# Formation energy and mean nearest-neighbour distance of crystals that contain tin: calculated values

The formation energy and mean nearest-neighbour distance of 13 crystals that contain tin are given below. These values come from calculations with PET-OMat-S in UPET. Note on the mass column: it comes from the formula alone, not from the calculations.

| crystal | formation energy (eV/atom) | mean atomic mass (u) | mean nearest-neighbour distance (Å) |
|---|---|---|---|
| Hf4Sn3 (P6/mmm) | -0.0721 | 152.87 | 2.887 |
| InNiAu2Sn (P3m1) | -0.0255 | 137.23 | 2.740 |
| AuSn2Sb2 (C222) | 0.0193 | 135.58 | 2.946 |
| CuAuSn (I4/mmm) | -0.1139 | 126.41 | 2.707 |
| Ni2CuAu3Sn2 (Amm2) | -0.0090 | 126.16 | 2.622 |
| HfCuSn (P6_3mc) | -0.2583 | 120.25 | 2.708 |
| Cu2AuPdSn2 (P4/nmm) | -0.1819 | 111.32 | 2.690 |
| ZnCuAgSnSe4 (C2) | -0.3773 | 83.92 | 2.498 |
| NiCu2Sn (Heusler) | 0.0280 | 76.12 | 2.624 |
| SiSn (wurtzite) | 0.1534 | 73.40 | 2.627 |
| Si5Ge10Sn (Imm2) | 0.0447 | 61.59 | 2.445 |
| Mg2Sn3SeS4 (Imm2) | -0.7420 | 61.20 | 2.726 |
| Cu2ZnSnS4 (Pmn2_1) | -0.4614 | 54.93 | 2.334 |

Compare any two crystals in the table. In most cases, the one with the larger mean nearest-neighbour distance also has the higher mean atomic mass. An example against the trend is Mg2Sn3SeS4 compared with Ni2CuAu3Sn2. With 2.726 Å against 2.622 Å, Mg2Sn3SeS4 has the larger mean nearest-neighbour distance. Its mean atomic mass, however, is lower: 61.20 u against 126.16 u.

For AuSn2Sb2 the mean nearest-neighbour distance is 2.946 Å, the largest value in the table. For Cu2ZnSnS4 it is 2.334 Å, the smallest value. For InNiAu2Sn and Mg2Sn3SeS4, the mean nearest-neighbour distance is almost the same, at 2.740 Å and 2.726 Å. The mean atomic mass is clearly different. It is 137.23 u for InNiAu2Sn and 61.20 u for Mg2Sn3SeS4.